Consider 14 crystals of space group I-4 that contain tellurium. For each of them, bulk modulus, shear modulus and entropy at 298 K were calculated with PBEsol, using VASP, and the results are collected in the table.

| crystal | bulk modulus (GPa) | shear modulus (GPa) | entropy at 298 K (J/(K·mol of atoms)) |
|---|---|---|---|
| HfSnTe4 | 14.9 | 6.51 | 52.63 |
| Tl2CdTe4 | 24.4 | 12.57 | 51.20 |
| ZnIn2Te4 | 29.3 | 16.57 | 45.51 |
| GaInCdTe4 | 29.4 | 16.48 | 45.47 |
| Ga2HgTe4 | 30.9 | 17.69 | 45.39 |
| LiIn2AgTe4 | 33.5 | 12.15 | 44.38 |
| ZnGaInTe4 | 32.6 | 18.67 | 43.82 |
| AlGaAg2Te4 | 49.6 | 17.83 | 42.96 |
| ZnGa2Te4 | 34.9 | 21.56 | 42.15 |
| Al2HgTe4 | 30.4 | 17.39 | 41.97 |
| LiGa2AgTe4 | 38.0 | 14.99 | 41.37 |
| AlInCu2Te4 | 54.1 | 22.90 | 40.51 |
| Li2GaInTe4 | 27.7 | 11.28 | 39.96 |
| LiGa2CuTe4 | 41.8 | 18.51 | 39.25 |

At the top of the range stands AlInCu2Te4, with a bulk modulus of 54.1 GPa. At the bottom stands HfSnTe4, with 14.9 GPa. If the rows are compared pairwise, the one with the higher shear modulus usually also has the higher bulk modulus. Against the tendency, ZnIn2Te4 combines a higher shear modulus than LiIn2AgTe4 (16.57 GPa against 12.15 GPa) with a bulk modulus that is lower (29.3 GPa against 33.5 GPa). Averaged over the 3 crystals that contain aluminium, the bulk modulus comes to 44.7 GPa, compared with 30.7 GPa for the rest. For Ga2HgTe4 the shear modulus is 17.69 GPa, for AlGaAg2Te4 it is 17.83 GPa, nearly equal. Their bulk modulus, however, is 30.9 GPa and 49.6 GPa respectively.